**Table of band gap and bulk modulus for crystals with the antifluorite structure**

Below are the band gap and bulk modulus of 7 crystals with the antifluorite structure. The calculations used PBE0+D3(BJ) as implemented in the unnamed plane-wave code. The column for mean atomic mass comes from the formula, not from the calculations.

| crystal | band gap (eV) | mean atomic mass (u) | bulk modulus (GPa) |
|---|---|---|---|
| Rb2S | 3.7 | 68 | 19 |
| Be2C | 2.6 | 10 | 225 |
| K2S | 4.2 | 37 | 22 |
| Na2Te | 3.7 | 58 | 24 |
| Li2Te | 3.7 | 47 | 32 |
| K2O | 4.1 | 31 | 36 |
| Na2O | 4.5 | 21 | 59 |

No clear trend links the band gap to the mean atomic mass across these crystals. Na2O has the largest band gap in the table, 4.5 eV, and Be2C has the smallest band gap, 2.6 eV.